## Calculated net spin moment per atom, degree of spin polarisation near the Fermi level, c-axis Drude plasma energy and product of resistivity and mean free path of crystals that contain nickel

Calculated values of net spin moment per atom, degree of spin polarisation near the Fermi level, c-axis Drude plasma energy and product of resistivity and mean free path are reported here for 6 crystals that contain nickel. All calculations used PBEsol as implemented in Quantum ESPRESSO 7.5.

| crystal | structure | net moment per atom (μB) | degree of spin polarisation (%) | c-axis Drude plasma energy (eV) | resistivity × mean free path (×10⁻¹⁶ Ω m²) |
|---|---|---|---|---|---|
| NiRh2 | P-3m1 | 0.214 | 14.0 | 7.42 | 4.0 |
| Ni3Pd | P4/mmm | 0.546 | 75.1 | 5.87 | 5.3 |
| NiPd | WC type | 0.540 | 82.8 | 6.15 | 5.4 |
| NiCu | P4/mmm | 0.268 | 61.9 | 5.34 | 6.5 |
| NiCu | WC type | 0.085 | 24.7 | 4.68 | 6.7 |
| NiCu3 | R-3m | 0.050 | 10.6 | 5.96 | 7.2 |

The data show a tendency for net spin moment per atom to decrease as product of resistivity and mean free path increases: entries with a larger product of resistivity and mean free path mostly have a smaller net spin moment per atom. Compared with NiRh2, NiPd has a larger product of resistivity and mean free path (5.4 ×10⁻¹⁶ Ω m² against 4.0 ×10⁻¹⁶ Ω m²) but a larger net spin moment per atom (0.540 μB against 0.214 μB), contrary to the tendency. The mean product of resistivity and mean free path is 6.8 ×10⁻¹⁶ Ω m² among the 3 crystals that contain copper and 4.9 ×10⁻¹⁶ Ω m² among the rest.